### Calculated formation energy, density and volume per atom for crystals of space group R-3m that contain selenium

Calculated values of the formation energy, density and volume per atom for 11 crystals of space group R-3m that contain selenium are collected in the table. The calculations used PBEsol in CP2K 2026.2. One column is not a calculated result: the mean atomic mass, which is fixed by the formula.

| crystal | formation energy (eV/atom) | density (g/cm³) | volume per atom (Å³) | mean atomic mass (u) |
|---|---|---|---|---|
| Ge2SeS | -0.3253 | 5.1 | 20.8 | 64 |
| Ge4SnSe5 | -0.3176 | 5.7 | 23.2 | 80 |
| ZnCdSe2 | -0.4030 | 6.8 | 20.5 | 84 |
| Sn2SeS | -0.4861 | 5.6 | 26.0 | 87 |
| Ge5Te3Se2 | -0.1869 | 6.1 | 24.8 | 90 |
| Sn5Te3Se2 | -0.3705 | 6.2 | 30.4 | 113 |
| AgBiSe2 | -0.2631 | 8.1 | 24.4 | 119 |
| HgSbSe2 | -0.1554 | 7.8 | 25.4 | 120 |
| GeBi2Te2Se2 | -0.0613 | 7.6 | 28.4 | 129 |
| SnPb4Se5 | -0.5486 | 7.6 | 29.2 | 134 |
| Pb5Te3Se2 | -0.4485 | 8.0 | 32.7 | 158 |

The volume per atom ranges from 20.5 Å³ for ZnCdSe2 to 32.7 Å³ for Pb5Te3Se2. In most cases, a crystal with a higher mean atomic mass also has a larger volume per atom. Compare AgBiSe2 with Sn2SeS. The mean atomic mass of AgBiSe2 is higher (119 u against 87 u), while its volume per atom is smaller (24.4 Å³ against 26.0 Å³).